### Survey of crystals of space group Pm with respect to longitudinal speed of sound, formation energy and Poisson's ratio

The following table contains 18 crystals of space group Pm. For each, the longitudinal speed of sound, formation energy and Poisson's ratio were computed with PET-OMat-S in UPET 0.3.1. Whether all of these crystals can actually be prepared is not determined by the calculations, and several of them exist only on paper.

| crystal | longitudinal speed of sound (km/s) | formation energy (eV/atom) | Poisson's ratio |
|---|---|---|---|
| Mg2Zn2Cd4Te5Se3 | 3.469 | -0.63 | 0.326 |
| Pd3PtSi4 | 5.169 | -0.57 | 0.326 |
| Zn2Cd2Te2SeS | 3.636 | -0.53 | 0.316 |
| Ni6PtIrSi8 | 5.846 | -0.53 | 0.320 |
| MnAl5Co2CuPt | 5.357 | -0.52 | 0.315 |
| Ni3PtSi4 | 5.756 | -0.52 | 0.324 |
| Hf2VNiSi4 | 5.086 | -0.41 | 0.317 |
| Pd4Ge2SnPb | 3.852 | -0.41 | 0.353 |
| ZrHfW2Si4 | 5.483 | -0.39 | 0.284 |
| ZrNbW2Si4 | 5.870 | -0.35 | 0.288 |
| Cd3Ni3S4 | 3.687 | -0.33 | 0.368 |
| Al4Ga2Sb3P3 | 5.153 | -0.27 | 0.259 |
| Mn5Ni4Pt3 | 4.384 | -0.17 | 0.258 |
| Mn3PtIrMo3 | 5.442 | -0.11 | 0.309 |
| Ga3InAs2N2 | 4.909 | -0.11 | 0.294 |
| Zn6WTeN8 | 5.770 | -0.05 | 0.290 |
| Fe9CoPdPt | 5.016 | -0.01 | 0.344 |
| RhRu3W2Mo2 | 5.233 | 0.04 | 0.358 |

No clear relation between the formation energy and the Poisson's ratio can be seen in this table. Dividing the table into the 3 crystals that contain cadmium and the remainder gives mean formation energies of -0.50 eV/atom and -0.29 eV/atom, respectively. Of the crystals in the table, RhRu3W2Mo2 has the highest formation energy at 0.04 eV/atom, and Mg2Zn2Cd4Te5Se3 the lowest at -0.63 eV/atom.